The following table gives the net spin moment per atom and formation energy for 10 crystals of space group Cmm2. These values come from PBEsol calculations carried out in VASP 6.6.1. The mean atomic mass is not a calculated result but follows directly from the chemical formula.

```
crystal       mean atomic mass (u)  net moment per atom (μB)  formation energy (eV/atom)
MnCrN2F2                     28.82                       0.8                       -0.97
Ti2Cr2CN3                    31.72                       0.5                       -1.05
MnFe2PtB2                    63.89                       0.9                       -0.20
MnFe2PdB2                    49.11                       0.8                       -0.22
MnFe2NiB2                    41.16                       0.7                       -0.36
KEuZn5Pd5                    87.50                       0.6                       -0.44
TaNb2VO8                     45.47                       0.3                       -2.66
KNaMn2Fe2As4                 58.33                       0.6                       -0.27
TiNbV2O8                     30.89                       0.2                       -2.71
TiNb2VO8                     34.38                       0.2                       -2.77
```

Crystals with a higher formation energy tend to have a larger net spin moment per atom as well. KNaMn2Fe2As4 departs from this trend. Its formation energy is higher than that of MnCrN2F2 (-0.27 eV/atom against -0.97 eV/atom), yet its net spin moment per atom is smaller (0.6 μB against 0.8 μB). In the series MnFe2NiB2 0.7 μB, MnFe2PdB2 0.8 μB, MnFe2PtB2 0.9 μB, the net spin moment per atom rises at each step down the group. The mean net spin moment per atom is 0.2 μB among the 3 crystals that contain niobium and 0.7 μB among the rest.